**Calculated density of states near the Fermi level and defect formation energy of hydrogen interstitials in crystals that contain oxygen**

For each of the 10 hydrogen interstitials in crystals that contain oxygen below, the density of states near the Fermi level and defect formation energy were calculated with PBEsol, using Quantum ESPRESSO.

```
crystal    crystal structure                            defect  DOS within 0.4 eV of the Fermi level (states/eV per atom)  defect formation energy (eV)
HfTiW2O8                Cmm2  H interstitial, cell of 25 atoms                                                      0.396                           0.8
MgTi4O8                 R-3m  H interstitial, cell of 27 atoms                                                      0.391                           0.1
TiNbPb2O6             P4/mmm  H interstitial, cell of 31 atoms                                                      0.195                           1.1
KSrNbPO6               F-43m  H interstitial, cell of 41 atoms                                                      0.314                           1.6
ReWO6                 P4/mmm  H interstitial, cell of 33 atoms                                                      0.194                           1.5
TiRu3O8                  R-3  H interstitial, cell of 25 atoms                                                      0.612                          −0.8
NbVO4                P-42_1m  H interstitial, cell of 25 atoms                                                      0.394                           0.4
BaNb2PbO6              Fm-3m  H interstitial, cell of 31 atoms                                                      0.264                           1.0
IrWO4                   Cmmm  H interstitial, cell of 25 atoms                                                      0.272                           0.7
IrO2                  rutile  H interstitial, cell of 25 atoms                                                      0.436                           0.1
```

The highest defect formation energy here belongs to the H interstitial in KSrNbPO6 (1.6 eV), and the lowest to the H interstitial in TiRu3O8 (−0.8 eV). As a rule, though not always, a higher defect formation energy comes with a lower density of states near the Fermi level. The tendency does not hold for the H interstitial in HfTiW2O8 and the H interstitial in MgTi4O8. Although the H interstitial in HfTiW2O8 has a higher defect formation energy (0.8 eV, against 0.1 eV for the H interstitial in MgTi4O8), its density of states near the Fermi level of 0.396 states/eV per atom is higher than the 0.391 states/eV per atom of the H interstitial in MgTi4O8. Likewise, the H interstitial in KSrNbPO6 has a higher defect formation energy than the H interstitial in TiNbPb2O6 (1.6 eV and 1.1 eV respectively), although its density of states near the Fermi level, 0.314 states/eV per atom, is higher than the 0.195 states/eV per atom found for the H interstitial in TiNbPb2O6. Averaged over the 4 crystals that contain niobium, the defect formation energy is 1.0 eV, compared with 0.4 eV for the others. Only neutral defects are considered, and the pure elements serve as the source and sink of atoms for their energies.